Using GPAW at the PBEsol level, the degree of spin polarisation near the Fermi level, mean nearest-neighbour distance and formation energy were obtained for 10 crystals that contain chromium. They are listed below.

```
crystal,degree of spin polarisation (%),mean nearest-neighbour distance (Å),formation energy (eV/atom)
CaY2CrO6 (R-3),100.0,2.0146,-2.95
CrGe2Se3 (Immm),99.6,2.6720,-0.21
MnCrP8 (C2),50.5,2.2158,-0.38
Mg2CrB6 (P6/mmm),46.5,1.9541,-0.21
CrIn2FeCu4 (R-3m),34.5,2.6080,0.17
Zn2CrGe2 (Imm2),29.2,2.4312,0.23
HfCr (WC type),23.8,2.7831,0.53
CrHg2Ge2 (Imm2),21.9,2.6454,0.37
CrNi5 (Cmmm),19.9,2.4374,-0.01
MnCr2CoGe2 (P3m1),15.5,2.4402,-0.04
```

On the whole, the degree of spin polarisation near the Fermi level is lower where the formation energy is higher. Compare Zn2CrGe2 with MnCr2CoGe2: the formation energy is 0.23 eV/atom and -0.04 eV/atom respectively, so Zn2CrGe2 has the higher formation energy, yet its degree of spin polarisation near the Fermi level is higher (29.2 % against 15.5 %). Likewise, HfCr and CrNi5 do not follow the pattern. HfCr has the higher formation energy, 0.53 eV/atom against -0.01 eV/atom. Its degree of spin polarisation near the Fermi level, however, is higher than the one obtained for CrNi5: 23.8 % compared with 19.9 %.